Calculated densities of states near the Fermi level for crystals that contain phosphorus

This table covers densities of states near the Fermi level for 16 crystals that contain phosphorus. The numbers come from calculations. They were run in GPAW with r2SCAN. The structures came from an earlier relaxation. That relaxation used PBEsol. The atomic mass column needs no calculation. The formula fixes it.

```
crystal   structure  DOS within 0.2 eV of the Fermi level (states/eV per atom)  mean atomic mass (u)
In2SbP         P3m1                                                      0.027                 95.59
In2PN          P3m1                                                      0.101                 68.66
ScP       rock salt                                                      0.105                 37.97
ZrCu2P2       P-3m1                                                      0.118                 56.05
GaInSbP        P3m1                                                      0.128                 84.32
Y2InP3        P-6m2                                                      0.163                 64.26
SiGeP2           Cm                                                      0.182                 40.67
TaWMoP3         P-6                                                      0.301                 92.28
GaAuAsP        Pmm2                                                      0.327                 93.15
Ga2AsP         R-3m                                                      0.431                 61.34
GaP       rock salt                                                      0.502                 50.35
Ga2SbP       P4/mmm                                                      0.503                 73.05
BaFe2AsP       I4mm                                                      0.546                 70.98
MoP          I4_1md                                                      0.554                 63.46
TlAuP2          R3m                                                      0.571                115.82
Ru2P          P-62m                                                      0.791                 77.70
```

The density of states near the Fermi level and the mean atomic mass show no clear relation in this table. The mean density of states near the Fermi level is 0.105 states/eV per atom for the 4 crystals that contain indium. It is 0.411 states/eV per atom for the remaining ones. A calculated result says nothing about synthesis. Some of these crystals have only been predicted.